### Films with (110) faces: ionisation energy, electron affinity and minimum direct gap

Below are ionisation energy, electron affinity and minimum direct gap of 10 films with (110) faces. All values come from LDA calculations in GPAW. Structural relaxation preceded these calculations and was done with PBEsol.

```
crystal        crystal structure                     film  ionisation energy (eV)  electron affinity (eV)  minimum direct gap (eV)
GaAlN2(110)                    –  10 Å, Al at the surface                   4.755                   4.179                    1.275
In2Tl3I5(110)                  –  15 Å, In at the surface                   5.186                   4.237                    1.280
SnS(110)                    Pnma                    7.5 Å                   5.370                   4.378                    1.052
HgS(110)                       –   12 Å, S at the surface                   5.728                   5.340                    0.388
Zn2SeO(110)                    –    8 Å, O at the surface                   5.776                   5.315                    0.461
CdO(110)             zinc blende                   10.7 Å                   6.131                   5.732                    0.399
AgGaS2(110)                I-42d                   12.0 Å                   6.172                   4.649                    1.523
CdS(110)             zinc blende                   12.5 Å                   6.174                   4.843                    1.330
ZnS(110)             zinc blende                   11.4 Å                   6.279                   3.989                    2.290
ZnBeO2(110)                I-42d                    4.5 Å                   6.631                   3.865                    2.856
```

A larger minimum direct gap generally goes with a smaller electron affinity in this set. The trend does not hold for AgGaS2(110) and GaAlN2(110). With 1.523 eV against 1.275 eV, the minimum direct gap of AgGaS2(110) is larger, while its electron affinity, 4.649 eV against 4.179 eV, is larger. Of the crystals listed, 3 contain zinc. Their mean minimum direct gap is 1.869 eV, compared with 1.035 eV for the others.